For 10 crystals that contain oxygen, the maximum zone-centre phonon frequency without LO shift, Young's modulus and elastic constant C33 were calculated with MACE-MPA-0 using MACE, and the results are given in the following table.

| crystal | structure | max. phonon at Γ, no LO shift (cm⁻¹) | Young's modulus (GPa) | C33 (GPa) |
|---|---|---|---|---|
| TiTaO4 | I-4m2 | 484.2 | 57.6 | 109 |
| Zn3CuO4 | P3m1 | 491.0 | 86.2 | 183 |
| Sc2TiInO6 | R3 | 539.9 | 164.9 | 232 |
| Ca2Zn3O5 | R3m | 544.4 | 54.2 | 161 |
| RbLiBi2O6 | R3 | 608.0 | 94.9 | 111 |
| In2Cu2O5 | P6_3/mmc | 621.4 | 71.5 | 133 |
| TiTaO4 | P-42_1m | 663.4 | 203.7 | 314 |
| Al5GaAg6O12 | P-31m | 669.9 | 175.5 | 461 |
| ZrCdO3 | R3c | 701.2 | 158.1 | 188 |
| CaGa2Si2O8 | P-3c1 | 1144.8 | 105.7 | 143 |

The elastic constant C33 ranged from 109 GPa for TiTaO4 (I-4m2) to 461 GPa for Al5GaAg6O12. On the whole, where the elastic constant C33 was higher, the Young's modulus was higher too. One exception was Ca2Zn3O5, whose elastic constant C33 of 161 GPa was higher than the 111 GPa of RbLiBi2O6, while its Young's modulus, 54.2 GPa, was lower than that of RbLiBi2O6, 94.9 GPa.